## Calculated surface energy and mean nearest-neighbour distance for films with (100) faces that contain silicon

The surface energy and mean nearest-neighbour distance of 11 films with (100) faces that contain silicon are given in the table. All of them were obtained from calculations with PBEsol in SIESTA 5.4.2.

| crystal | crystal structure | film | surface energy (J/m²) | mean nearest-neighbour distance (Å) |
|---|---|---|---|---|
| TiSiO4(100) | Cmmm | 12.6 Å | 0.92 | 1.79 |
| NiSi2P3(100) | Imm2 | 10.5 Å | 1.05 | 2.23 |
| CoNiSi4(100) | C2/m | 6.2 Å | 1.58 | 2.28 |
| TiNiSi2(100) | Pmn2_1 | 3.8 Å | 1.83 | 2.36 |
| CaNi2Si2(100) | I4/mmm | 5.9 Å | 1.71 | 2.38 |
| PdPtSi(100) | I-4m2 | 6.0 Å | 1.56 | 2.41 |
| TiSi(100) | Pnma | 9.7 Å | 2.70 | 2.45 |
| Pt2SiSn(100) | Pmn2_1 | 3.6 Å | 1.25 | 2.46 |
| ZrTiSi2(100) | Pmn2_1 | 3.7 Å | 2.21 | 2.52 |
| ZrTiSiGe(100) | P2_1/m | 9.7 Å | 2.17 | 2.57 |
| SrCdSi3(100) | I4mm | 7.0 Å | 0.65 | 2.65 |

If you sort the crystals by surface energy, the mean nearest-neighbour distance jumps around without any clear trend. SrCdSi3(100) has the largest mean nearest-neighbour distance in the table, at 2.65 Å. The smallest mean nearest-neighbour distance belongs to TiSiO4(100), at 1.79 Å.